### Density of states near the Fermi level and net spin moment per atom of crystals that contain manganese

For 9 crystals that contain manganese, the table gives the density of states near the Fermi level and net spin moment per atom as calculated with PBEsol in SIESTA. The geometries used here were relaxed with PBE beforehand.

```json
[
  {"crystal": "MnFe6", "structure": "C2/m", "DOS within 0.2 eV of the Fermi level (states/eV per atom)": 1.0, "net moment per atom (μB)": 2.01},
  {"crystal": "MnCo3", "structure": "C2/m", "DOS within 0.2 eV of the Fermi level (states/eV per atom)": 1.7, "net moment per atom (μB)": 1.42},
  {"crystal": "MnNi2Pt", "structure": "Pmm2", "DOS within 0.2 eV of the Fermi level (states/eV per atom)": 1.0, "net moment per atom (μB)": 1.20},
  {"crystal": "Mn2P", "structure": "P-62m", "DOS within 0.2 eV of the Fermi level (states/eV per atom)": 0.9, "net moment per atom (μB)": 1.18},
  {"crystal": "CaMnPb2", "structure": "I4/mmm", "DOS within 0.2 eV of the Fermi level (states/eV per atom)": 0.8, "net moment per atom (μB)": 0.95},
  {"crystal": "MnB", "structure": "Pnma", "DOS within 0.2 eV of the Fermi level (states/eV per atom)": 0.5, "net moment per atom (μB)": 0.93},
  {"crystal": "Mn2FeSnC", "structure": "P4/mmm", "DOS within 0.2 eV of the Fermi level (states/eV per atom)": 0.9, "net moment per atom (μB)": 0.72},
  {"crystal": "Cs2MnCoI6", "structure": "P-3m1", "DOS within 0.2 eV of the Fermi level (states/eV per atom)": 0.7, "net moment per atom (μB)": 0.20},
  {"crystal": "BaMnPbBi", "structure": "Imm2", "DOS within 0.2 eV of the Fermi level (states/eV per atom)": 0.6, "net moment per atom (μB)": 0.01}
]
```

Of all entries, MnCo3 has the highest density of states near the Fermi level (1.7 states/eV per atom) and MnB the lowest density of states near the Fermi level (0.5 states/eV per atom). On the whole, the net spin moment per atom is larger where the density of states near the Fermi level is higher. Compare Cs2MnCoI6 and MnB: the density of states near the Fermi level of Cs2MnCoI6 is higher (0.7 states/eV per atom against 0.5 states/eV per atom), but its net spin moment per atom is smaller (0.20 μB against 0.93 μB).